### Formation energy, density, effective hole mass and volume per atom calculated for crystals of space group P2

Here we turn to 10 crystals of space group P2, whose formation energy, density, effective hole mass and volume per atom were calculated with PBEsol. All calculations were made in VASP, and the table below sets out the results.

| crystal | formation energy (eV/atom) | density (g/cm³) | hole mass (mₑ) | volume per atom (Å³) |
|---|---|---|---|---|
| ZnCd5SeS5 | -0.632 | 4.9 | 0.29 | 24.298 |
| MgZn2CdSe2S2 | -0.824 | 4.4 | 0.35 | 22.961 |
| Sc6AlInN8 | -1.654 | 4.9 | 0.45 | 11.050 |
| Mg5ZnSeS5 | -1.269 | 2.6 | 0.58 | 22.508 |
| AuSbTe2O8 | -0.828 | 6.5 | 1.08 | 14.921 |
| CdHgW2O8 | -1.751 | 8.7 | 1.10 | 12.827 |
| V2GaInO8 | -2.116 | 5.6 | 1.11 | 10.330 |
| YTaNbInO8 | -2.848 | 6.8 | 1.84 | 12.321 |
| LaLuTaNbO8 | -3.273 | 7.8 | 1.91 | 12.646 |
| NaInW2O8 | -2.114 | 7.2 | 2.51 | 12.188 |

The effective hole mass tends to run against the formation energy. Crystals whose formation energy is higher mostly show a smaller effective hole mass, though not in every case. Compare AuSbTe2O8 with Sc6AlInN8. The formation energy is -0.828 eV/atom for AuSbTe2O8 and -1.654 eV/atom for Sc6AlInN8, so that of AuSbTe2O8 is higher. Even so, the effective hole mass of AuSbTe2O8, 1.08 mₑ, is larger than that of Sc6AlInN8, 0.45 mₑ. The 3 crystals that contain selenium have a mean formation energy of -0.908 eV/atom, the others one of -2.083 eV/atom.